Point defects in crystals that contain selenium: substitution energy and change in volume per atom

For 9 point defects in crystals that contain selenium, we calculated the substitution energy and change in volume per atom with rev-vdW-DF2, running VASP 6.6.1. Here is what came out.

| crystal | crystal structure | defect | substitution energy (eV) | change in volume (%) |
|---|---|---|---|---|
| WTeSe | P-6m2 | As-doped, cell of 24 atoms | 1.239 | −0.92 |
| NbWTeSe3 | P3m1 | P-doped, −1% biaxial strain in the (0001) plane, cell of 24 atoms | 1.046 | −1.01 |
| NbSe2 | P6_3/mmc | P-doped, cell of 24 atoms | 1.113 | 0.81 |
| MoTeSe | P6_3mc | P-doped, cell of 24 atoms | 0.437 | −2.05 |
| WMoTe2Se2 | P-6m2 | Cl-doped, cell of 24 atoms | 0.645 | 0.16 |
| Mo2Te3Se | P-6m2 | Sb-doped, cell of 36 atoms | 1.426 | 0.17 |
| Pt3TeSe5 | P31m | Ga-doped, cell of 27 atoms | 0.057 | 1.11 |
| ZrSe2 | CdI2 type | Cl-doped, cell of 27 atoms | −0.855 | −0.54 |
| TiPtSe2S2 | P-3m1 | Sb-doped, cell of 24 atoms | 0.790 | 2.17 |

The change in volume per atom is largest for Sb-doped TiPtSe2S2 and smallest for P-doped MoTeSe, with values of 2.17 % and −2.05 %. The change in volume per atom and the substitution energy don't seem to be connected in any clear way here. The 6 crystals that contain tellurium have a mean change in volume per atom of −0.42 %, compared with 0.81 % for the rest.

For these defects, which are neutral, the energies assume atoms are exchanged with the pure elements.